This entry gives minimum direct gap and mean nearest-neighbour distance for 12 crystals of space group Cm. The values come from rev-vdW-DF2 calculations in Quantum ESPRESSO 7.5.

```
crystal	minimum direct gap (eV)	mean nearest-neighbour distance (Å)
Ge2Sb4Te7Se	0.259	2.9478
BiSbTe2Se	0.263	2.9939
Ge2BiSb3Te8	0.263	2.9766
Ga3AsSeS2	0.422	2.5074
Sc6Sn3Te11Se	0.646	2.9096
Mo4Te2SeS5	0.726	2.4725
Ga2In2SeS3	0.729	2.4116
MoTeSe	0.861	2.6067
Mo4TeSe7	1.061	2.5533
Mo4Se5S3	1.371	2.4616
W2SeS3	1.530	2.4356
B3PN2	1.701	1.5486
```

There is a tendency here. Crystals with a larger mean nearest-neighbour distance usually have a smaller minimum direct gap. Compare MoTeSe with Ga3AsSeS2. MoTeSe has the larger mean nearest-neighbour distance (2.6067 Å against 2.5074 Å), but its minimum direct gap is larger (0.861 eV against 0.422 eV).

Mo4TeSe7 and Mo4Te2SeS5 also break the trend. Mo4TeSe7 has the larger mean nearest-neighbour distance (2.5533 Å against 2.4725 Å), but its minimum direct gap of 1.061 eV is larger than the 0.726 eV of Mo4Te2SeS5. The mean nearest-neighbour distance is almost equal for Ga3AsSeS2 (2.5074 Å) and Mo4Se5S3 (2.4616 Å). The minimum direct gap is not: 0.422 eV against 1.371 eV.